Ionisation energy, surface energy relative to the bulk and H2 and band gap of selected films with (100) faces that contain tin

All values below are calculated results, not measurements: ionisation energy, surface energy relative to the bulk and H2 and band gap of 11 films with (100) faces that contain tin, obtained with PBEsol using VASP.

<table>
<tr><th>crystal</th><th>crystal structure</th><th>film</th><th>ionisation energy (eV)</th><th>surface energy against bulk and H2 (J/m²)</th><th>band gap (eV)</th></tr>
<tr><td>Si3Sn(100)</td><td>Pmma</td><td>7.9 Å, H-capped</td><td>4.63</td><td>0.2</td><td>0.857</td></tr>
<tr><td>Si5Sn(100)</td><td>I-4m2</td><td>5.9 Å, H-capped</td><td>4.55</td><td>0.2</td><td>0.967</td></tr>
<tr><td>SiSn(100)</td><td>Pmm2</td><td>14.7 Å, H-capped</td><td>4.41</td><td>0.2</td><td>0.724</td></tr>
<tr><td>Si2Sn(100)</td><td>I-4m2</td><td>8.2 Å, H-capped</td><td>4.47</td><td>0.2</td><td>0.723</td></tr>
<tr><td>Si3Ge2Sn(100)</td><td>Imm2</td><td>4.0 Å, H-capped</td><td>4.74</td><td>0.2</td><td>1.454</td></tr>
<tr><td>Si2Ge3Sn(100)</td><td>I-4m2</td><td>4.1 Å, H-capped</td><td>4.68</td><td>0.3</td><td>1.378</td></tr>
<tr><td>SiGe2Sn(100)</td><td>Pmn2_1</td><td>6.2 Å, H-capped</td><td>4.66</td><td>0.3</td><td>1.294</td></tr>
<tr><td>SiGe3Sn2(100)</td><td>Imm2</td><td>8.3 Å, H-capped</td><td>4.38</td><td>0.3</td><td>0.413</td></tr>
<tr><td>Ge5Sn(100)</td><td>I-4m2</td><td>8.2 Å, H-capped</td><td>4.34</td><td>0.3</td><td>0.582</td></tr>
<tr><td>GeSn(100)</td><td>Pmma</td><td>4.3 Å, H-capped</td><td>4.85</td><td>0.3</td><td>1.396</td></tr>
<tr><td>Ge2Sn(100)</td><td>C2/m</td><td>12.6 Å, H-capped</td><td>4.29</td><td>0.4</td><td>0.194</td></tr>
</table>

Sorting by band gap roughly sorts by ionisation energy as well, with a larger band gap usually meaning a higher ionisation energy. Si5Sn(100) goes against this: its band gap is larger than that of Si3Sn(100) (0.967 eV against 0.857 eV), yet its ionisation energy is lower (4.55 eV against 4.63 eV). Of all entries, GeSn(100) has the highest ionisation energy, at 4.85 eV. Ge2Sn(100) has the lowest, at 4.29 eV.